## Films with (11-20) faces that contain arsenic: ionisation energy and band gap

What follows are the calculated ionisation energy and band gap of 9 films with (11-20) faces that contain arsenic. The method was PBE, and the program was the unnamed code.

| crystal | crystal structure | film | ionisation energy (eV) | band gap (eV) |
|---|---|---|---|---|
| AlGa2AsP2(11-20) | P3m1 | 3.9 Å | 5.62 | 1.9 |
| In5As4N(11-20) | R3m | 4.2 Å | 5.23 | 1.4 |
| Ga5As2P3(11-20) | R3m | 7.9 Å | 5.20 | 1.2 |
| Ga4SbAsP2(11-20) | R3m | 8.1 Å | 4.97 | 1.0 |
| Ga3InSb2As2(11-20) | P3m1 | 8.6 Å | 4.87 | 1.0 |
| Al4SbAsP2(11-20) | R3m | 8.1 Å | 5.17 | 0.9 |
| Ga2SbAs(11-20) | R3m | 8.5 Å | 4.72 | 0.8 |
| Al3GaInAs5(11-20) | R3m | 6.2 Å | 5.20 | 0.4 |
| Ga5In10As11N4(11-20) | – | 11 Å, N at the surface | 4.74 | 0.2 |

The ionisation energy is highest for AlGa2AsP2(11-20) (5.62 eV) and lowest for Ga2SbAs(11-20) (4.72 eV). Look down the table, and a pattern appears. A higher ionisation energy generally goes with a larger band gap. Al3GaInAs5(11-20) and Ga3InSb2As2(11-20) break the pattern. The ionisation energy of Al3GaInAs5(11-20), 5.20 eV, is higher than the 4.87 eV of Ga3InSb2As2(11-20). Even so, its band gap is smaller: 0.4 eV against 1.0 eV. In5As4N(11-20) and Al3GaInAs5(11-20) have nearly the same ionisation energy, 5.23 eV and 5.20 eV. Their band gap differs clearly, 1.4 eV against 0.4 eV.